Crystals that contain chlorine, with calculated elastic constant C11, maximum zone-centre phonon frequency without LO shift, mean nearest-neighbour distance and elastic constant C33

The table below lists elastic constant C11, maximum zone-centre phonon frequency without LO shift, mean nearest-neighbour distance and elastic constant C33 for 11 crystals that contain chlorine, calculated with PBE+D3(BJ) in GPAW.

\begin{tabular}{lrrrrr}
\hline
crystal & structure & C11 (GPa) & max. phonon at Γ, no LO shift (cm⁻¹) & mean nearest-neighbour distance (Å) & C33 (GPa) \\
\hline
Sb2I3Cl3 & P31m & 29 & 209.3 & 2.8234 & 15.63 \\
CdCl2 & R-3m & 55 & 224.9 & 2.6477 & 22.98 \\
ZrPCl & P3m1 & 107 & 357.6 & 2.5715 & 41.52 \\
NiICl & R3m & 82 & 222.5 & 2.5377 & 31.17 \\
YScCl6 & R3 & 35 & 314.7 & 2.5106 & 21.24 \\
TiAsCl & P3m1 & 106 & 320.1 & 2.5007 & 49.76 \\
HfCdCl6 & R3 & 30 & 319.6 & 2.4883 & 21.01 \\
CuAsPCl & P3m1 & 98 & 360.6 & 2.4662 & 59.27 \\
Mg2PCl & R3m & 77 & 406.2 & 2.4505 & 33.50 \\
TiPbCl6 & R3 & 26 & 315.4 & 2.4158 & 20.52 \\
CuCl & wurtzite & 64 & 272.5 & 2.2954 & 86.01 \\
\hline
\end{tabular}

As a tendency, the crystals whose elastic constant C11 is higher also show a higher elastic constant C33. ZrPCl and CuCl do not follow the tendency. The elastic constant C11 is 107 GPa for ZrPCl and 64 GPa for CuCl, so higher for ZrPCl, while the elastic constant C33 of ZrPCl (41.52 GPa) is lower than that of CuCl (86.01 GPa). Among these crystals the elastic constant C11 is highest for ZrPCl (107 GPa) and lowest for TiPbCl6 (26 GPa).